For 10 crystals that contain gallium, the density of states near the Fermi level, formation energy and density were calculated with PBEsol in CP2K 2026.2. The values are collected in the following table. The column with the mean atomic mass is derived from the formula and not from any calculation.

| crystal | mean atomic mass (u) | DOS within 0.2 eV of the Fermi level (states/eV per atom) | formation energy (eV/atom) | density (g/cm³) |
|---|---|---|---|---|
| GaPd5Pb (R3m) | 115.57 | 0.5 | -0.2564 | 11.8 |
| GaRu (CsCl type) | 85.40 | 0.9 | -0.2757 | 10.5 |
| GaMo3 (Pm-3n) | 89.39 | 0.4 | -0.1777 | 10.0 |
| GaFe3C (Pm-3m) | 49.85 | 0.9 | -0.0729 | 8.0 |
| GaAs (rock salt) | 72.32 | 0.5 | -0.0537 | 6.3 |
| GaInSbN (Pmm2) | 80.08 | 0.3 | 0.0729 | 6.3 |
| Ga4Sb3P (P-43m) | 84.39 | 0.0 | -0.1409 | 5.2 |
| AlGaSe3 (R-3) | 66.72 | 0.0 | -0.5870 | 5.2 |
| AlGaO3 (cubic perovskite) | 28.94 | 0.4 | -1.5877 | 5.0 |
| Al2GaInSe6 (P-3m1) | 71.23 | 0.4 | -0.5293 | 4.9 |

The density ranges from 4.9 g/cm³ for Al2GaInSe6 to 11.8 g/cm³ for GaPd5Pb. A crystal with a higher mean atomic mass usually also has a higher density, with some exceptions. The trend does not hold for Ga4Sb3P and GaFe3C. Although the mean atomic mass of Ga4Sb3P is higher, at 84.39 u compared with 49.85 u, its density is lower: 5.2 g/cm³ against 8.0 g/cm³. Ga4Sb3P has heavier atoms than GaFe3C, yet it is less dense. Its volume per atom is 26.856 Å³ against 10.360 Å³, and this accounts for the difference. The 3 crystals that contain aluminium have a mean density of 5.0 g/cm³, while the others average 8.3 g/cm³. With a mean atomic mass of 85.40 u for GaRu and 84.39 u for Ga4Sb3P, the two crystals are almost equal in this respect. Their density, however, is 10.5 g/cm³ and 5.2 g/cm³.